**Minimum direct gap, electron affinity and ionisation energy of films with (100) faces**

Using PBE0@PBE in GPAW 26.7.0, we calculated the minimum direct gap, electron affinity and ionisation energy of 12 films with (100) faces, and the results are listed below. Before these calculations, the crystal structures were relaxed with PBE.

| crystal | crystal structure | film | minimum direct gap (eV) | electron affinity (eV) | ionisation energy (eV) |
|---|---|---|---|---|---|
| Tl2CdSnTe4(100) | I-42m | 4.3 Å | 2.2 | 4.03 | 5.91 |
| Cd3TeSeS(100) | Imm2 | 8.9 Å | 2.6 | 3.78 | 6.33 |
| AlGaO3(100) | C2/m | 5.9 Å | 5.5 | 3.11 | 8.57 |
| Ga3As2P(100) | Imm2 | 4.0 Å | 3.3 | 3.00 | 6.15 |
| MgZnO2(100) | Pmn2_1 | 5.0 Å | 4.7 | 2.86 | 7.53 |
| NaBiSeS(100) | Pmn2_1 | 4.2 Å | 2.9 | 2.47 | 5.21 |
| CaCdF4(100) | Pmmn | 5.8 Å | 6.5 | 2.41 | 8.91 |
| ZrO2(100) | Pca2_1 | 8.0 Å | 6.3 | 2.40 | 8.75 |
| HfO2(100) | Pca2_1 | 5.3 Å | 6.6 | 2.27 | 8.90 |
| Al2BN3(100) | Cmc2_1 | 4.5 Å | 3.6 | 2.14 | 5.74 |
| BaBrCl(100) | P4/nmm | 4.9 Å | 7.2 | 1.57 | 8.69 |
| SrCaH4(100) | Pmn2_1 | 7.5 Å | 4.9 | 0.52 | 5.36 |

At the top end of the electron affinity range sits Tl2CdSnTe4(100) with 4.03 eV, and at the bottom end sits SrCaH4(100) with 0.52 eV. On the whole, electron affinity and minimum direct gap pull in opposite directions here: where the electron affinity is larger, the minimum direct gap is usually smaller.

Exceptions exist. For AlGaO3(100), the electron affinity is 3.11 eV and the minimum direct gap 5.5 eV, for NaBiSeS(100) they are 2.47 eV and 2.9 eV, so the electron affinity of AlGaO3(100) is larger while its minimum direct gap is larger. Of the crystals listed, 3 contain cadmium. Their mean electron affinity is 3.41 eV, while the others have a mean of 2.26 eV.